Table of electron affinity, ionisation energy and minimum direct gap for films that contain oxygen

We ran HSE03 calculations in the unnamed plane-wave code for 9 films that contain oxygen, and the table gives their electron affinity, ionisation energy and minimum direct gap. Before these calculations, the structures were relaxed with PBE.

```json
[
  {"crystal": "SrTiO3(100)", "crystal structure": "I4/mcm", "film": "5.6 Å", "electron affinity (eV)": 1.9, "ionisation energy (eV)": 6.29, "minimum direct gap (eV)": 4.412},
  {"crystal": "ZnAlInO4(11-20)", "crystal structure": "R3m", "film": "8.2 Å", "electron affinity (eV)": 4.0, "ionisation energy (eV)": 6.87, "minimum direct gap (eV)": 2.934},
  {"crystal": "ScTaO4(010)", "crystal structure": "C2/c", "film": "16.2 Å", "electron affinity (eV)": 2.6, "ionisation energy (eV)": 7.51, "minimum direct gap (eV)": 4.967},
  {"crystal": "CaZn2CdO4(110)", "crystal structure": "–", "film": "9 Å, Ca at the surface", "electron affinity (eV)": 3.1, "ionisation energy (eV)": 4.53, "minimum direct gap (eV)": 2.435},
  {"crystal": "V2Tl4O7(10-10)", "crystal structure": "P-3m1", "film": "15.8 Å", "electron affinity (eV)": 2.8, "ionisation energy (eV)": 6.14, "minimum direct gap (eV)": 3.361},
  {"crystal": "Sr2ZrSnO6(100)", "crystal structure": "P4/mbm", "film": "8.7 Å", "electron affinity (eV)": 3.3, "ionisation energy (eV)": 6.80, "minimum direct gap (eV)": 3.474},
  {"crystal": "NaNbO3(10-11)", "crystal structure": "R-3", "film": "17.9 Å", "electron affinity (eV)": 2.4, "ionisation energy (eV)": 7.47, "minimum direct gap (eV)": 5.202},
  {"crystal": "CO2(101)", "crystal structure": "P4_12_12", "film": "9.9 Å", "electron affinity (eV)": 4.2, "ionisation energy (eV)": 10.61, "minimum direct gap (eV)": 6.369},
  {"crystal": "TiWO5(100)", "crystal structure": "Pmn2_1", "film": "7.6 Å", "electron affinity (eV)": 4.6, "ionisation energy (eV)": 7.88, "minimum direct gap (eV)": 3.582}
]
```

In most pairs, the crystal with the higher ionisation energy also has the larger minimum direct gap. Compare ZnAlInO4(11-20) with SrTiO3(100). With 6.87 eV, ZnAlInO4(11-20) has a higher ionisation energy than SrTiO3(100) (6.29 eV), and still its minimum direct gap of 2.934 eV is smaller than that of SrTiO3(100), which is 4.412 eV. We find a further exception in TiWO5(100) and NaNbO3(10-11). Here TiWO5(100) has the higher ionisation energy, 7.88 eV versus 7.47 eV, while its minimum direct gap of 3.582 eV is smaller than the value of 5.202 eV for NaNbO3(10-11). The largest minimum direct gap in the table belongs to CO2(101), at 6.369 eV. At the other end is CaZn2CdO4(110), with 2.435 eV.